## Band gaps of crystals of space group C2

For 11 crystals of space group C2, the band gaps were calculated with PBEsol in CP2K and are given in the table. All crystal structures had previously been relaxed using PBE. The mean atomic mass is not a result of the calculations but follows from the formula.

| crystal | mean atomic mass (u) | band gap (eV) |
|---|---|---|
| Ta3Si4Ge2 | 88.94 | 0.00 |
| Sc2Ta2Al3GaSi4 | 59.57 | 0.00 |
| ScTaGa2Si2 | 70.25 | 0.00 |
| Si6Ge5Sn2C3 | 50.32 | 0.00 |
| Zr2Hf4C5N | 80.87 | 0.00 |
| YSc2Ga2InN6 | 43.09 | 1.64 |
| LaScNb2O8 | 41.47 | 3.21 |
| TiSiO4 | 23.32 | 3.54 |
| LaYNb2O8 | 45.13 | 3.66 |
| Si3GeO8 | 23.74 | 4.53 |
| ZrSiO4 | 30.55 | 4.66 |

Most crystals with a larger band gap show a lower mean atomic mass. LaYNb2O8 and LaScNb2O8 are one exception to this tendency: LaYNb2O8 has the larger band gap (3.66 eV against 3.21 eV), yet its mean atomic mass is higher (45.13 u against 41.47 u). A similar exception appears for ZrSiO4 relative to TiSiO4. Its band gap is larger (4.66 eV against 3.54 eV), while its mean atomic mass is higher (30.55 u against 23.32 u). The 5 crystals that contain oxygen have a mean band gap of 3.92 eV. The others have a mean band gap of 0.27 eV.